For 8 crystals of space group P-3m1 that contain tin, the density and lattice parameter a were calculated with SCAN, using VASP. The results are collected in the table that follows. The mean atomic mass in the table is not a result of the calculations. It follows directly from the chemical formula.

| crystal | density (g/cm³) | mean atomic mass (u) | a (Å) |
|---|---|---|---|
| In4Au3Sn2 | 10.213 | 143.07 | 4.58 |
| Au3Pd4Sn2 | 11.698 | 139.33 | 4.09 |
| Sn3Te2Se | 6.326 | 115.05 | 4.41 |
| GeSn2Te2Se | 6.301 | 107.37 | 4.31 |
| GeSn | 5.517 | 95.67 | 4.33 |
| Sn3Se2S | 5.780 | 91.02 | 4.20 |
| Si3Sn | 3.601 | 50.74 | 4.02 |
| Si5Sn | 3.280 | 43.19 | 3.91 |

As a rule, though not without exceptions, the density rises with the mean atomic mass. The trend fails for In4Au3Sn2 against Au3Pd4Sn2: In4Au3Sn2 leads in mean atomic mass (143.07 u against 139.33 u), but its density is lower (10.213 g/cm³ against 11.698 g/cm³).

Density is the mean atomic mass divided by the volume per atom. For In4Au3Sn2 the volume per atom is 23.3 Å³, while for Au3Pd4Sn2 it is 19.8 Å³, and this difference more than offsets the heavier atoms of In4Au3Sn2, making it the less dense crystal. The spread in density is bounded by Si5Sn, at 3.280 g/cm³, and Au3Pd4Sn2, at 11.698 g/cm³.